The table below covers 9 point defects in crystals that contain gold. The distance to the site's neighbours and substitution energy in it were calculated with PBE, using the unnamed plane-wave code.

```
crystal    crystal structure                                                               defect  mean distance to neighbours (Å)  substitution energy (eV)
YAuGe                 P6_3mc                                           Zr-doped, cell of 24 atoms                            3.202                      1.35
Ag3Au3Sn2               Amm2                                           In-doped, cell of 32 atoms                            3.076                      0.23
LuInAu2              Heusler                                           Zn-doped, cell of 32 atoms                            3.013                      0.74
Li2AuP              P6_3/mmc                                           Cd-doped, cell of 32 atoms                            2.897                      2.06
AuIrMo6                 Pm-3                                           Li-doped, cell of 32 atoms                            2.739                      0.19
Cu5Au2Pd              P4/mmm                                           Mg-doped, cell of 32 atoms                            2.708                     -0.69
SrAuAs                  Cmcm  Sn-doped, +3% biaxial strain in the (10-10) plane, cell of 24 atoms                            2.703                      0.66
AuBr                    Fddd    Te-doped, +2% biaxial strain in the (110) plane, cell of 32 atoms                            2.535                      0.88
Au2PbP2                 Cmcm                                            S-doped, cell of 30 atoms                            2.368                      1.01
```

For distance to the site's neighbours, the two ends are Zr-doped YAuGe at 3.202 Å and S-doped Au2PbP2 at 2.368 Å. Knowing the substitution energy of a crystal in this table doesn't really tell you much about its distance to the site's neighbours. The energies below are for neutral defects, with atoms exchanged with the pure elements.